## Crystals that contain titanium: density, minimum direct gap and volume per atom

For 10 crystals that contain titanium, the table reports the density, minimum direct gap and volume per atom, computed at the SCAN level in GPAW. The column of mean atomic mass is computed from composition, not from the calculations.

```
crystal	structure	density (g/cm³)	minimum direct gap (eV)	volume per atom (Å³)	mean atomic mass (u)
TiIrSb	half-Heusler	10.673	1.98	18.77	120.6
TiIrAs	half-Heusler	10.430	0.90	16.72	105.0
TiInAu	half-Heusler	9.814	1.17	20.28	119.9
PbTiO3	P4mm	7.676	3.07	13.11	60.6
TiNiSn	half-Heusler	7.381	1.42	16.89	75.1
SrTiO3	P4mm	5.098	2.70	11.95	36.7
TiO2	fluorite	4.810	2.25	9.19	26.6
TiO2	P4_2/mnm	4.254	2.22	10.39	26.6
NaTiCuN2	P-4m2	3.920	1.68	13.76	32.5
TiO2	I4_1/amd	3.872	2.92	11.42	26.6
```

PbTiO3 shows the largest minimum direct gap in the set, 3.07 eV, while TiIrAs shows the smallest, 0.90 eV. As a tendency, the volume per atom is smaller for crystals whose minimum direct gap is larger. One case that departs from this is PbTiO3, whose minimum direct gap of 3.07 eV exceeds the 2.25 eV of TiO2 (fluorite), while its volume per atom of 13.11 Å³ is larger than the 9.19 Å³ of TiO2 (fluorite). A further exception concerns TiIrSb and TiIrAs. TiIrSb has the larger minimum direct gap (1.98 eV against 0.90 eV), yet its volume per atom is larger (18.77 Å³ against 16.72 Å³).